Covered here: 6 crystals that contain tellurium, each with its density and Poisson's ratio as calculated by vdW-DF-cx in SIESTA 5.4.2.

```json
[
  {"crystal": "HfTe2", "structure": "CdI2 type", "density (g/cm³)": 8.050, "Poisson's ratio": 0.22},
  {"crystal": "SnTe", "structure": "rock salt", "density (g/cm³)": 6.346, "Poisson's ratio": 0.25},
  {"crystal": "NaGa2TlTe4", "structure": "I422", "density (g/cm³)": 6.245, "Poisson's ratio": 0.27},
  {"crystal": "Zn4Te3Se", "structure": "P-43m", "density (g/cm³)": 5.421, "Poisson's ratio": 0.31},
  {"crystal": "GaAgTe2", "structure": "P-4m2", "density (g/cm³)": 5.858, "Poisson's ratio": 0.37},
  {"crystal": "CdTe", "structure": "zinc blende", "density (g/cm³)": 5.821, "Poisson's ratio": 0.38}
]
```

HfTe2 has the highest density in the table, at 8.050 g/cm³, and Zn4Te3Se the lowest, at 5.421 g/cm³. Density and Poisson's ratio tend to move in opposite directions here: where the density is higher, the Poisson's ratio is usually lower. For GaAgTe2 (density 5.858 g/cm³, Poisson's ratio 0.37) and Zn4Te3Se (density 5.421 g/cm³, Poisson's ratio 0.31), the tendency fails: the higher density belongs to GaAgTe2, yet its Poisson's ratio is higher.